For 12 crystals that contain mercury, the mean nearest-neighbour distance and density were calculated with r2SCAN, using VASP, and the results are collected in the following table. Unlike the other columns, the mean atomic mass is obtained from the formula alone and was not calculated.

| crystal | structure | mean nearest-neighbour distance (Å) | mean atomic mass (u) | density (g/cm³) |
|---|---|---|---|---|
| Li4HgP2 | R-3m | 2.481 | 41.5 | 3.6 |
| Ga2HgS4 | I-42m | 2.335 | 66.9 | 4.9 |
| Be3HgSe2S2 | Pmm2 | 2.223 | 56.2 | 5.1 |
| Zn5HgSe2S4 | P3m1 | 2.367 | 67.8 | 5.2 |
| CuAgHgSiS4 | I-4 | 2.267 | 66.0 | 5.3 |
| MgHgSe2 | R3m | 2.603 | 95.7 | 5.7 |
| GaAgHg2SeS3 | Cm | 2.404 | 94.2 | 6.4 |
| Hg2GeSnAs4 | I-4 | 2.529 | 111.5 | 6.9 |
| Be2Hg3Se4S | I-4m2 | 2.452 | 96.8 | 6.9 |
| CdHg3Te2S2 | Cmm2 | 2.646 | 129.2 | 7.0 |
| ZnHg4Te4Se | I-4 | 2.674 | 145.7 | 7.4 |
| HgSiO3 | R32 | 1.901 | 55.3 | 8.6 |

At one end of the range lies ZnHg4Te4Se, whose mean nearest-neighbour distance of 2.674 Å is the largest in the table. At the other end lies HgSiO3, with 1.901 Å. A tendency can be seen in the table: where the mean atomic mass is higher, the mean nearest-neighbour distance is usually larger too. The trend does not hold for Ga2HgS4 and Li4HgP2: although Ga2HgS4 has the higher mean atomic mass of the two (66.9 u against 41.5 u), its mean nearest-neighbour distance of 2.335 Å is smaller than the 2.481 Å of Li4HgP2.